The table below lists the surface energy and mean nearest-neighbour distance of 12 films that contain arsenic, all calculated with PET-MAD-S 1.6 in UPET 0.3.1.

| crystal | crystal structure | film | surface energy (J/m²) | mean nearest-neighbour distance (Å) |
|---|---|---|---|---|
| CdSnAs2(11-20) | R-3m | 6.0 Å | 0.610 | 2.703 |
| ZrAs2(010) | Pnma | 3.6 Å | 0.898 | 2.541 |
| TaNbAsP(010) | Pc | 4.8 Å | 1.820 | 2.508 |
| Ga2SbAs(11-20) | R3m | 10.4 Å | 0.566 | 2.494 |
| Al2GaSb2As(100) | Imm2 | 4.3 Å | 0.534 | 2.485 |
| Al4GaSbAs4(11-20) | R3m | 8.3 Å | 0.718 | 2.457 |
| AlIn2As2P(010) | Cm | 6.2 Å | 0.749 | 2.456 |
| AlGa2As3(100) | I-4m2 | 10.2 Å | 0.733 | 2.440 |
| GaInAsP(11-20) | P3m1 | 6.2 Å | 0.655 | 2.410 |
| InBAs2(11-20) | R3m | 5.7 Å | 0.291 | 2.140 |
| AlGa2As2N(100) | I-4m2 | 3.7 Å | 0.506 | 2.138 |
| BAs(110) | zinc blende | 8.4 Å | 1.609 | 2.030 |

Looking down the mean nearest-neighbour distance column, the largest value belongs to CdSnAs2(11-20) (2.703 Å) and the smallest to BAs(110) (2.030 Å). In this table, the mean nearest-neighbour distance and the surface energy show no clear relation. TaNbAsP(010) and Ga2SbAs(11-20) have nearly the same mean nearest-neighbour distance (2.508 Å and 2.494 Å), but clearly different surface energies (1.820 J/m² and 0.566 J/m²).